Calculated volume per atom and formation energy of crystals of space group Cmmm

For 13 crystals of space group Cmmm, the volume per atom and formation energy were calculated with LDA, using the unnamed plane-wave code, and the results are collected in the following table.

\begin{tabular}{lrr}
\hline
crystal & volume per atom (Å³) & formation energy (eV/atom) \\
\hline
Ga2AgAs2 & 18.49 & 0.119 \\
ZnGa2As2 & 18.05 & 0.107 \\
TaW & 16.14 & -0.076 \\
TaRe & 15.61 & -0.187 \\
Al2CuIr & 15.44 & -0.438 \\
Al2CuRu & 15.32 & -0.254 \\
Co3IrSi8 & 12.88 & -0.588 \\
Co3RuSi8 & 12.80 & -0.531 \\
Co3NiSi8 & 12.29 & -0.608 \\
Fe2NiPt & 11.82 & -0.074 \\
NbAsO4 & 11.57 & -2.171 \\
ScTaO4 & 11.48 & -3.491 \\
ZrTi3O8 & 10.64 & -3.459 \\
\hline
\end{tabular}

Within this set, the largest volume per atom belongs to Ga2AgAs2 (18.49 Å³), while the smallest volume per atom is found for ZrTi3O8 (10.64 Å³). In general, the formation energy increases with the volume per atom, although the correspondence is not strict. One departure concerns Al2CuIr and Fe2NiPt. With a volume per atom of 15.44 Å³, Al2CuIr exceeds Fe2NiPt (11.82 Å³), while its formation energy, at -0.438 eV/atom, is lower than that of Fe2NiPt, at -0.074 eV/atom.